Below are calculated values of the mean nearest-neighbour distance and density for 10 crystals of space group P2_1/c. The method is PET-OMat-S+D3(BJ), and the program is UPET. The mean atomic mass is not a result of the calculations. It follows from the formula.

```
crystal  mean nearest-neighbour distance (Å)  density (g/cm³)  mean atomic mass (u)
SiH3F                                  1.515            1.245                 10.02
H3SeC4                                 1.225            2.268                 16.25
AlH3O3                                 1.112            2.580                 11.14
GaH3O3                                 1.129            3.644                 17.25
InH3O3                                 1.161            4.131                 23.69
RbInBr4                                2.768            4.179                 86.65
Se                                     2.360            4.435                 78.97
As2Se3                                 2.441            5.257                 77.35
ZrSe2                                  2.684            6.139                 83.06
Ag2Te                                  2.822            8.636                114.45
```

Of all crystals in the table, Ag2Te has the largest mean nearest-neighbour distance, at 2.822 Å. The smallest mean nearest-neighbour distance belongs to AlH3O3, at 1.112 Å. In most cases, a higher mean atomic mass goes with a larger mean nearest-neighbour distance. GaH3O3 does not fit the pattern when set beside SiH3F. Its mean atomic mass is higher (17.25 u against 10.02 u). Its mean nearest-neighbour distance is smaller (1.129 Å against 1.515 Å). Consider AlH3O3 1.112 Å, GaH3O3 1.129 Å, InH3O3 1.161 Å. Only one element changes, going down its group. The mean nearest-neighbour distance grows each time.